Here are 7 crystals of space group P4/mmm with their volume per atom and density. The values were calculated with r2SCAN, using GPAW 26.7.0. The mean atomic mass is fixed by the formula, so it is not something the calculations produced.

| crystal | volume per atom (Å³) | mean atomic mass (u) | density (g/cm³) |
|---|---|---|---|
| Hg2TeSe | 26.1 | 152 | 9.671 |
| Ba2LuCu3O6 | 14.7 | 61 | 6.942 |
| Zr2CN | 12.5 | 52 | 6.911 |
| Sn2TeSe | 29.8 | 111 | 6.190 |
| WMoSe6 | 29.7 | 94 | 5.264 |
| BiClF2 | 27.7 | 71 | 4.234 |
| KNaH2 | 18.4 | 16 | 1.445 |

The volume per atom ranges from 12.5 Å³ for Zr2CN up to 29.8 Å³ for Sn2TeSe. There is a tendency for a higher mean atomic mass to go with a larger volume per atom. It is a tendency, not a strict rule. The tendency does not hold for Hg2TeSe and WMoSe6. Although Hg2TeSe has a higher mean atomic mass (152 u against 94 u), its volume per atom (26.1 Å³) is smaller than that of WMoSe6 (29.7 Å³).